# Computed distance to the site's neighbours, density of states near the Fermi level and change in volume per atom of point defects in crystals that contain tellurium

The table lists distance to the site's neighbours, density of states near the Fermi level and change in volume per atom for 6 point defects in crystals that contain tellurium. All values were calculated with BEEF-vdW in VASP.

| crystal | crystal structure | defect | mean distance to neighbours (Å) | DOS within 0.4 eV of the Fermi level (states/eV per atom) | change in volume (%) |
|---|---|---|---|---|---|
| PdTe | NiAs type | Se-doped, cell of 32 atoms | 2.8007 | 0.57 | -0.88 |
| SiTe2 | CdI2 type | 5.56% Au | 2.8183 | 0.42 | 0.15 |
| ScTe | NiAs type | Ti-doped, cell of 36 atoms | 2.9306 | 0.86 | -0.46 |
| Hf3Te2 | I4/mmm | I-doped, cell of 25 atoms | 3.0403 | 0.62 | 0.40 |
| Zr3Te2 | I4/mmm | I-doped, cell of 25 atoms | 3.0465 | 0.74 | 0.29 |
| HfTe2 | CdI2 type | La-doped, cell of 27 atoms | 3.1499 | 0.23 | 4.40 |

The change in volume per atom is largest for La-doped HfTe2 (4.40 %). It is smallest for Se-doped PdTe (-0.88 %). The table shows a tendency. As the distance to the site's neighbours grows, the change in volume per atom mostly grows as well. The tendency fails for Ti-doped ScTe and SiTe2 with 5.56% Au. The distance to the site's neighbours is 2.9306 Å for Ti-doped ScTe and 2.8183 Å for SiTe2 with 5.56% Au. The change in volume per atom is -0.46 % for Ti-doped ScTe and 0.15 % for SiTe2 with 5.56% Au, so that of Ti-doped ScTe is smaller.